Calculated change in volume per atom and distance to the site's neighbours for point defects in crystals that contain tin

This table covers 21 point defects in crystals that contain tin. It shows change in volume per atom and distance to the site's neighbours. These were computed with MACE-MPA-0+D3(BJ), using MACE.

```
crystal,crystal structure,defect,change in volume (%),mean distance to neighbours (Å)
Si5SnC6,Cm,"B-doped, cell of 24 atoms",-2.49,1.7758
Mg4Si3SnN8,C2,"Ga-doped, cell of 32 atoms",1.89,1.9636
Mg2SiSnO6,R3,"Ga-doped, cell of 40 atoms",2.23,2.0068
Ba2ZrSnO6,Fm-3m,"Ti-doped, cell of 40 atoms",-1.27,2.0175
SnO2,rutile,12.5% Pd,-1.10,2.0408
Zn2GeSnN4,Pc,12.5% C,0.86,2.0480
Si4SnC5,R3m,6.67% B,0.65,2.0713
Si3Sn2C5,R3m,"Ga-doped, cell of 30 atoms",1.04,2.0758
SnO,Pmn2_1,12.5% Bi,-0.14,2.1956
SnC,P3m1,20% N,0.92,2.2019
BaSnF4,P4/nmm,"Bi-doped, cell of 24 atoms",0.64,2.2261
GeSnN2,Ima2,"In-doped, cell of 32 atoms",-0.30,2.3153
SnS2,CdI2 type,"Hf-doped, −2.4% biaxial strain in the (0001) plane, cell of 27 atoms",0.03,2.5344
PtSnSe3S,Pm,12.5% Al,-1.39,2.5490
Sn4Se3S5,Cm,"P-doped, cell of 24 atoms",-1.43,2.5687
GeSnS4,P3m1,"In-doped, cell of 24 atoms",-0.33,2.5865
HfSnSe3S,P3m1,"As-doped, cell of 24 atoms",-1.34,2.6343
ZnSnTe2,R3m,"Hg-doped, cell of 28 atoms",1.29,2.7923
Pt2Sn3S10,C2/m,"Br-doped, cell of 45 atoms",1.86,2.8384
HfSn2SeS5,P3m1,5% Sb,0.83,2.9212
Sn2SeS3,P3m1,16.7% Bi,2.54,2.9938
```

Sn2SeS3 with 16.7% Bi has the largest change in volume per atom, at 2.54 %. B-doped Si5SnC6 has the smallest, at -2.49 %. Sorting by distance to the site's neighbours gives no clear order in change in volume per atom. The two look unrelated in this set. SnO2 with 12.5% Pd and Ga-doped Si3Sn2C5 have nearly the same distance to the site's neighbours: 2.0408 Å and 2.0758 Å. Their change in volume per atom differs clearly: -1.10 % against 1.04 %.